Using the unnamed code with r2SCAN, the mean nearest-neighbour distance, density of states near the Fermi level and Fermi velocity were calculated for 11 crystals that contain palladium, and the table below gives the values.

| crystal | mean nearest-neighbour distance (Å) | DOS within 0.2 eV of the Fermi level (states/eV per atom) | mean Fermi velocity (×10⁵ m/s) |
|---|---|---|---|
| Hf2Pd (I4/mmm) | 2.876 | 0.6 | 4.99 |
| AuPd2Sn (Heusler) | 2.796 | 0.4 | 10.02 |
| LiPd2Pb (Heusler) | 2.786 | 0.4 | 8.43 |
| PdPt3 (Cmmm) | 2.767 | 1.8 | 3.32 |
| InAuPdSb (P3m1) | 2.765 | 0.3 | 8.94 |
| Pd2Mo (I4/mmm) | 2.713 | 0.9 | 2.11 |
| NiCuPdSb (Pmmm) | 2.668 | 0.7 | 4.65 |
| AlCuPd2 (P4/mmm) | 2.628 | 0.2 | 7.24 |
| PdGeAs (half-Heusler) | 2.627 | 0.5 | 7.35 |
| Zn2NiPd (Pmmm) | 2.536 | 0.3 | 8.14 |
| PdPtSi (half-Heusler) | 2.463 | 0.4 | 6.80 |

A tendency can be seen for the density of states near the Fermi level to be lower in crystals whose Fermi velocity is higher. For AuPd2Sn and AlCuPd2 the tendency does not hold. With 10.02 ×10⁵ m/s, the Fermi velocity of AuPd2Sn is higher than the 7.24 ×10⁵ m/s of AlCuPd2, yet its density of states near the Fermi level, 0.4 states/eV per atom, is higher than 0.2 states/eV per atom. The density of states near the Fermi level spans from 0.2 states/eV per atom for AlCuPd2 up to 1.8 states/eV per atom for PdPt3.